Crystals that contain oxygen: effective electron mass and band gap

This covers 10 crystals that contain oxygen. The effective electron mass and band gap in the table were all obtained from PBEsol calculations in Quantum ESPRESSO.

| crystal | electron mass (mₑ) | band gap (eV) |
|---|---|---|
| Si2GeSnO8 (P3) | 0.574 | 2.9 |
| Ba3Sn2B6O16 (P-1) | 0.719 | 2.9 |
| Li3BrO (Pm-3m) | 0.390 | 4.3 |
| WSi2O6 (C222) | 1.240 | 0.3 |
| Na3Li2ReO6 (C2) | 1.740 | 2.3 |
| K4SiSnO6 (P2_1/m) | 0.437 | 2.8 |
| CaZn3O4 (P-43m) | 0.249 | 1.5 |
| LaYAl2O6 (P4/mmm) | 0.497 | 3.1 |
| La2ZnSiO6 (P4/mmm) | 0.553 | 0.7 |
| ScTiInSiO7 (P1) | 0.910 | 3.5 |

There's no clear trend linking the band gap to the effective electron mass among these crystals.